## Table of mean nearest-neighbour distance, formation energy and density for crystals that contain phosphorus

For 13 crystals that contain phosphorus, the mean nearest-neighbour distance, formation energy and density were calculated with MACE-MPA-0, using MACE 0.3.16, and the results are collected in the table. Unlike the other columns, the mean atomic mass needs no calculation. It is fixed by the chemical formula.

| crystal | mean nearest-neighbour distance (Å) | mean atomic mass (u) | formation energy (eV/atom) | density (g/cm³) |
|---|---|---|---|---|
| B7Sb3P4 (R3m) | 2.045 | 40 | 0.1024 | 4.582 |
| TaNbAsP (Imm2) | 2.544 | 95 | -0.7426 | 9.546 |
| GaBPN (Pmc2_1) | 1.805 | 31 | -0.2416 | 4.321 |
| CsMn2P2 (I4/mmm) | 2.553 | 61 | -0.5391 | 4.712 |
| GaIn3Sb3P (Pm) | 2.650 | 101 | -0.1271 | 5.250 |
| Al2Ga2SbP3 (Pm) | 2.417 | 51 | -0.4182 | 3.733 |
| CaFe2AsP (I4mm) | 2.385 | 52 | -0.6935 | 5.569 |
| AlTlP2 (R3m) | 2.429 | 73 | -0.1667 | 5.084 |
| AlB2P3 (P3m1) | 2.056 | 24 | -0.2390 | 2.737 |
| La2NiP2Se (P-6m2) | 2.562 | 80 | -0.8214 | 4.264 |
| ZnSnAsP (P-4) | 2.476 | 72 | -0.1938 | 4.872 |
| Al3In2AsP4 (R3m) | 2.420 | 51 | -0.4257 | 3.608 |
| AlInAsP (Pm) | 2.456 | 62 | -0.3794 | 4.142 |

In most pairs of crystals, the one with the higher mean atomic mass also has the larger mean nearest-neighbour distance. The tendency does not hold for AlTlP2 compared with CsMn2P2. With 73 u its mean atomic mass is higher than the 61 u of CsMn2P2, while its mean nearest-neighbour distance of 2.429 Å is smaller than 2.553 Å. In the mean nearest-neighbour distance column, the top value is found for GaIn3Sb3P and the bottom value for GaBPN, 2.650 Å and 1.805 Å respectively.